The table below gives the calculated mean nearest-neighbour distance and formation energy of 8 crystals that contain chlorine, obtained with PET-MAD-S 1.6+D3(BJ) in UPET 0.3.1. Unlike the other columns, the mean atomic mass comes straight from the formula rather than from the calculations.

```
crystal,structure,mean nearest-neighbour distance (Å),formation energy (eV/atom),mean atomic mass (u)
Ti3Br4Cl2F6,C2/m,2.099,-2.617,43
Ca2BrCl3,P3m1,2.768,-2.718,44
CuCl,CsCl type,2.727,-0.149,49
Ca2CdSnCl8,P4mm,2.695,-1.844,50
TiAsCl,P3m1,2.489,-1.126,53
Sr2SCl2,Ibam,2.853,-2.605,56
LaBrCl2,Pm,2.972,-2.759,72
Cs2Sn2Br3Cl3,Pmm2,3.024,-1.617,85
```

The formation energy ranges from −2.759 eV/atom for LaBrCl2 to −0.149 eV/atom for CuCl. The values give no clear sign that formation energy and mean nearest-neighbour distance are connected in this set. Although their formation energies are close, at −2.617 eV/atom for Ti3Br4Cl2F6 and −2.605 eV/atom for Sr2SCl2, the mean nearest-neighbour distances differ clearly: 2.099 Å against 2.853 Å. Averaged over the 4 crystals that contain bromine, the formation energy is −2.428 eV/atom. For the others it is −1.431 eV/atom.